### Crystals of space group I4/mmm and their net spin moments per atom

For this table we took 6 crystals of space group I4/mmm and ran PBEsol calculations in FLEUR to get their net spin moments per atom. All the crystal structures had been relaxed beforehand with PBE, and those were the structures the calculations used. The mean atomic mass column came from the formulas, not from the calculations.

| crystal | mean atomic mass (u) | net moment per atom (μB) |
|---|---|---|
| MnNi4 | 57.9 | 1.1 |
| EuGa4 | 86.2 | 1.4 |
| Mn2CoNi12Pt | 66.8 | 1.0 |
| VBe12 | 12.2 | 0.0 |
| MnPd4 | 96.1 | 0.9 |
| MnPt4 | 167.1 | 0.8 |

EuGa4 stood out with the largest net spin moment per atom of the set, 1.4 μB, and VBe12 with the smallest net spin moment per atom, 0.0 μB. We looked for a link between mean atomic mass and net spin moment per atom and, for these crystals, did not find a clear one. In the series MnNi4 1.1 μB, MnPd4 0.9 μB, MnPt4 0.8 μB, where only one element changed down a group, the net spin moment per atom went down each time.